# Crystals that contain platinum: density and volume per atom

This table holds calculated density and volume per atom for 10 crystals that contain platinum. The method is PBE, and the program is the unnamed code. The mean atomic mass is read off the formula. It is not an output of the calculations.

| crystal | mean atomic mass (u) | density (g/cm³) | volume per atom (Å³) |
|---|---|---|---|
| Pt3RhRuOs11 (P1) | 180 | 20.7 | 14.5 |
| PtIr4 (P-3m1) | 193 | 21.7 | 14.8 |
| TiPt5 (P4/mmm) | 171 | 17.2 | 16.5 |
| PtMo3Ge (P6_3/mmc) | 111 | 10.9 | 16.9 |
| Pt2As (Pnnm) | 155 | 15.0 | 17.1 |
| PtGe (rock salt) | 134 | 12.6 | 17.7 |
| PtAs (rock salt) | 135 | 12.5 | 17.9 |
| FePt3 (P6/mmm) | 160 | 13.9 | 19.1 |
| Al6Pt (P6/mmm) | 51 | 4.1 | 20.9 |
| PdPt3Si (Pm-3m) | 144 | 10.7 | 22.4 |

Crystals with a larger volume per atom mostly have a lower density. FePt3 and PtMo3Ge go against this. FePt3 has the larger volume per atom, 19.1 Å³ to 16.9 Å³, while its density of 13.9 g/cm³ is higher than the 10.9 g/cm³ of PtMo3Ge. FePt3 has the larger volume per atom, yet it is the denser of the two. The reason is mass: its atoms weigh 160 u on average, against 111 u for PtMo3Ge. Density is mean atomic mass over volume per atom, so the heavier atoms more than make up for the extra volume. The volume per atom ranges from 14.5 Å³ for Pt3RhRuOs11 up to 22.4 Å³ for PdPt3Si.